# A table of surface energy and mean nearest-neighbour distance for films with (100) faces that contain sulfur

The table lists surface energy and mean nearest-neighbour distance for 14 films with (100) faces that contain sulfur. All values were obtained from PET-OMat-S calculations in UPET.

| crystal | crystal structure | film | surface energy (J/m²) | mean nearest-neighbour distance (Å) |
|---|---|---|---|---|
| Ag3AsS4(100) | Pmn2_1 | 3.9 Å | 0.31 | 2.27 |
| CuAgAs2S2(100) | Pmn2_1 | 3.8 Å | 0.25 | 2.27 |
| Nb2S5(100) | C2 | 19.5 Å | 0.11 | 2.29 |
| SrS3(100) | Aea2 | 10.1 Å | 0.25 | 2.31 |
| Li2GePbS4(100) | I-42m | 9.7 Å | 0.35 | 2.38 |
| Mn2HgS3(100) | Imm2 | 6.1 Å | 0.39 | 2.39 |
| CuBiS2(100) | Pnma | 15.4 Å | 0.32 | 2.40 |
| InCd2CuS4(100) | I-42m | 11.3 Å | 0.80 | 2.41 |
| Mg2ZnSe2S(100) | Cmc2_1 | 12.3 Å | 0.43 | 2.45 |
| In2SeS2(100) | C2 | 19.8 Å | 0.22 | 2.58 |
| Cd5Se4S(100) | Imm2 | 6.5 Å | 0.30 | 2.59 |
| Cd2SeS(100) | P4/nmm | 6.0 Å | 0.56 | 2.66 |
| PbSnS2(100) | C2/m | 20.6 Å | 0.21 | 2.72 |
| Pb4TeSe2S(100) | I4/mmm | 6.2 Å | 0.08 | 2.85 |

In this set, surface energy and mean nearest-neighbour distance appear unrelated.